## Mean nearest-neighbour distance and minimum optical phonon frequency across crystals that contain phosphorus

The table lists mean nearest-neighbour distance and minimum optical phonon frequency for 11 crystals that contain phosphorus. All values were calculated with r2SCAN+rVV10 in VASP.

| crystal | mean nearest-neighbour distance (Å) | min. optical phonon at Γ (cm⁻¹) |
|---|---|---|
| In3As2P (I-4m2) | 2.5973 | 51.26 |
| WP2 (I4/mmm) | 2.5968 | 153.92 |
| Al2In2SbP3 (Pm) | 2.4717 | 22.19 |
| PdP2 (I4/mmm) | 2.4599 | -233.58 |
| Al3As2P (I-4m2) | 2.4147 | 91.90 |
| AlGa2SbP2 (P3m1) | 2.4013 | 41.77 |
| AlP (wurtzite) | 2.3636 | 109.39 |
| Al3P2N (P3m1) | 2.1262 | 98.67 |
| BSbP2 (P-3m1) | 2.1107 | -65.96 |
| InBPN (P-6m2) | 1.9671 | -113.38 |
| AlBPN (P-6m2) | 1.8194 | 100.62 |

Minimum optical phonon frequency does not tell us much about mean nearest-neighbour distance here. There is no clear pattern. Consider the 6 crystals that contain aluminium. On average their minimum optical phonon frequency is 77.42 cm⁻¹. The remaining crystals average -41.55 cm⁻¹. The highest minimum optical phonon frequency in the table belongs to WP2. The lowest belongs to PdP2. In this table, imaginary phonon frequencies are written as negative numbers. If any are present, the structure is not stable in this form. Not all of these crystals need to exist in practice. Calculations like these do not settle that, and some are only on paper.